The following table gathers 8 crystals of four elements, together with their minimum optical phonon frequency, maximum zone-centre phonon frequency without LO shift, density and volume per atom as calculated at the SevenNet-0+D3(BJ) level in SevenNet 0.13.0.

```
crystal      structure  min. optical phonon at Γ (cm⁻¹)  max. phonon at Γ, no LO shift (cm⁻¹)  density (g/cm³)  volume per atom (Å³)
TiSnN2Cl2         Pmm2                           −159.6                                704.56              4.1                 18.02
SrCaZr2O6         Amm2                            −96.3                                788.51              4.6                 14.53
AlGaSbAs          Pmm2                             73.2                                312.89              4.7                 25.67
Ga3InTe2Se2       P3m1                             14.9                                258.97              5.4                 28.28
LiZr2BiO6       P4/mmm                           −247.6                                770.07              5.9                 14.03
Sb4TeSe4O           Cm                            −38.8                                345.11              5.9                 26.74
NaSn2BiO6       P4/mmm                           −145.1                                782.13              7.1                 13.31
La2LuTaO7         Cmmm                           −130.5                                716.29              7.8                 14.43
```

As for the maximum zone-centre phonon frequency without LO shift, the two ends of the range are marked by SrCaZr2O6 with 788.51 cm⁻¹ and by Ga3InTe2Se2 with 258.97 cm⁻¹. If you plot the volume per atom against the maximum zone-centre phonon frequency without LO shift, most points follow a falling trend, so a higher maximum zone-centre phonon frequency without LO shift usually means a smaller volume per atom. Not every pair follows the trend. Compare SrCaZr2O6 and LiZr2BiO6: the maximum zone-centre phonon frequency without LO shift is 788.51 cm⁻¹ for SrCaZr2O6 and 770.07 cm⁻¹ for LiZr2BiO6, while the volume per atom is 14.53 Å³ and 14.03 Å³, so here the volume per atom is larger for the crystal whose maximum zone-centre phonon frequency without LO shift is higher. The 5 crystals that contain oxygen have a mean maximum zone-centre phonon frequency without LO shift of 680.42 cm⁻¹, while the others average 425.47 cm⁻¹. In the table of phonon frequencies, a negative entry is the usual way of writing an imaginary frequency, and whenever one appears it tells us that the structure is not stable in the form we gave it.